Below are the calculated elastic constant C11 and estimated Vickers hardness of 8 crystals that contain antimony. All values come from PET-OMat-S calculations in UPET 0.3.1.

```
crystal             C11 (GPa)  estimated Vickers hardness (GPa)
AlSb (zinc blende)       75.0                               4.3
B5Sb3As2 (R3m)          229.3                              13.4
AlIn2Sb3 (I-4m2)         70.9                               3.1
GaAlSb2 (P-4m2)          92.3                               4.5
GaSb (wurtzite)          82.8                               4.1
Ga2InSb3 (I-4m2)         72.8                               3.4
AlSb (Pa-3)              78.3                               3.6
Ga7InSb8 (F-43m)         64.4                               4.0
```

As a tendency, the elastic constant C11 is higher for the crystals with a higher estimated Vickers hardness. Ga7InSb8 and Ga2InSb3 run against this tendency. The estimated Vickers hardness is 4.0 GPa for Ga7InSb8 and 3.4 GPa for Ga2InSb3, but the elastic constant C11 of Ga7InSb8, 64.4 GPa, is lower than that of Ga2InSb3, 72.8 GPa. In this set, AlIn2Sb3 has the lowest estimated Vickers hardness, 3.1 GPa, and B5Sb3As2 the highest, 13.4 GPa.